### A comparison of longitudinal speed of sound, maximum zone-centre phonon frequency without LO shift and Young's modulus for crystals that contain titanium

In the following table I have gathered the longitudinal speed of sound, maximum zone-centre phonon frequency without LO shift and Young's modulus of 9 crystals that contain titanium, which were obtained from PET-OMat-S calculations carried out in UPET 0.3.1.

| crystal | longitudinal speed of sound (km/s) | max. phonon at Γ, no LO shift (cm⁻¹) | Young's modulus (GPa) |
|---|---|---|---|
| HfTi2NbN4 (P2/m) | 7.29 | 548.03 | 348 |
| MgTiTlAg (F-43m) | 3.56 | 208.72 | 64 |
| Y3TiO6 (P-62m) | 6.09 | 613.46 | 83 |
| Ti2RuC2N (P-3m1) | 8.15 | 670.38 | 321 |
| TiNiGePb (Pmn2_1) | 3.48 | 282.07 | 76 |
| TiAl5AgMo (P4/mmm) | 6.35 | 314.51 | 165 |
| TiAlCoNi (Pmmm) | 6.07 | 338.06 | 156 |
| TiMnP2 (P-3m1) | 7.09 | 361.41 | 206 |
| TiCrN (P3m1) | 7.34 | 605.04 | 229 |

The two ends of the range of maximum zone-centre phonon frequency without LO shift are Ti2RuC2N, with the highest maximum zone-centre phonon frequency without LO shift of 670.38 cm⁻¹, and MgTiTlAg, with the lowest maximum zone-centre phonon frequency without LO shift of 208.72 cm⁻¹. Crystals with a higher longitudinal speed of sound tend to have a higher maximum zone-centre phonon frequency without LO shift as well, although this is a general tendency and not a strict rule. Not all crystals fit this pattern, as the case of HfTi2NbN4 and Y3TiO6 shows: the longitudinal speed of sound of HfTi2NbN4 is higher (7.29 km/s against 6.09 km/s), while its maximum zone-centre phonon frequency without LO shift is lower (548.03 cm⁻¹ against 613.46 cm⁻¹). If the table is split into the 3 crystals that contain nitrogen and the others, the mean maximum zone-centre phonon frequency without LO shift is 607.82 cm⁻¹ for the first group and 353.04 cm⁻¹ for the second. Y3TiO6 and TiAlCoNi have nearly the same longitudinal speed of sound (6.09 km/s and 6.07 km/s), but their maximum zone-centre phonon frequency without LO shift differs clearly, being 613.46 cm⁻¹ for Y3TiO6 and 338.06 cm⁻¹ for TiAlCoNi.